# Calculated band gap on the k-point mesh and net spin moment per atom of crystals of space group C2/m

Using VASP with r2SCAN, I calculated the band gap on the k-point mesh and net spin moment per atom of 14 crystals of space group C2/m, and these are the values. I used structures that had been relaxed beforehand with PBE+U. Zero stands for any gap under 0.1 eV. The mean atomic mass requires no calculation beyond the formula itself.

| crystal | mean atomic mass (u) | gap on the k-point mesh (eV) | net moment per atom (μB) |
|---|---|---|---|
| Li2Cr2TeO6 | 31.04 | 0.62 | 0.0 |
| NaZr2CoF11 | 31.56 | 1.95 | 0.2 |
| CrFe3Ag4O8 | 48.69 | 0.41 | 0.1 |
| V4InTlO9 | 44.46 | 0.24 | 0.3 |
| SrCr2O5 | 33.95 | 0.00 | 0.5 |
| SrLu2Mn2O7 | 54.95 | 0.00 | 0.7 |
| Na2Ti7V2O19 | 26.23 | 0.47 | 0.1 |
| MnCr4O10 | 28.19 | 0.00 | 0.7 |
| Mg3NiAs2O9 | 28.36 | 2.67 | 0.0 |
| RbV4O10 | 29.95 | 0.00 | 0.1 |
| Ni5MoO8 | 36.96 | 0.60 | 0.1 |
| VAl2Fe3O8 | 28.60 | 0.00 | 0.2 |
| LuV4Cr3O12 | 36.34 | 0.00 | 0.2 |
| Sr2FeAs2O8 | 39.15 | 1.70 | 0.0 |

Broadly, the band gap on the k-point mesh falls as the net spin moment per atom rises across the table, though not in every case. Compared with CrFe3Ag4O8, NaZr2CoF11 has a larger net spin moment per atom (0.2 μB against 0.1 μB) and still a band gap on the k-point mesh that is larger (1.95 eV against 0.41 eV). V4InTlO9 likewise does not follow the tendency when compared with RbV4O10. Its net spin moment per atom is larger (0.3 μB versus 0.1 μB), but its band gap on the k-point mesh is larger (0.24 eV versus 0.00 eV).